## Notes on volume per atom and band gap of crystals of space group Cmc2_1

I ran PBEsol calculations in the unnamed code for 14 crystals of space group Cmc2_1 and collected their volume per atom and band gap in the table below.

```
crystal   volume per atom (Å³)  band gap (eV)
K2Se3                    29.17          0.638
Si2Ge3Sn                 23.31          0.145
Ge2As2O                  20.97          0.487
Hf2N2O                   19.87          3.307
B3Sb2P                   15.39          0.858
Ga3AsN2                  14.32          1.284
Si3SnC2                  13.85          0.000
SrZnF4                   13.64          4.358
AlIn2N3                  13.55          0.954
TaZn2N3                  12.43          2.227
Zn2GaNO2                 11.68          1.086
LiGe2N3                  11.08          2.890
Li2PNO2                   9.55          5.729
HC2N3                     5.72          4.284
```

K2Se3 has the largest volume per atom in the table, 29.17 Å³, and HC2N3 has the smallest volume per atom, 5.72 Å³. On the whole, the band gap is smaller where the volume per atom is larger. I note Hf2N2O against AlIn2N3 as an exception: the volume per atom is 19.87 Å³ vs. 13.55 Å³, so the volume per atom of Hf2N2O is larger, while its band gap, 3.307 eV, is larger than the 0.954 eV I get for AlIn2N3. Likewise, K2Se3 does not follow the trend when set against Si3SnC2: with 29.17 Å³ its volume per atom is larger than the 13.85 Å³ of Si3SnC2, and still its band gap is larger (0.638 eV vs. 0.000 eV).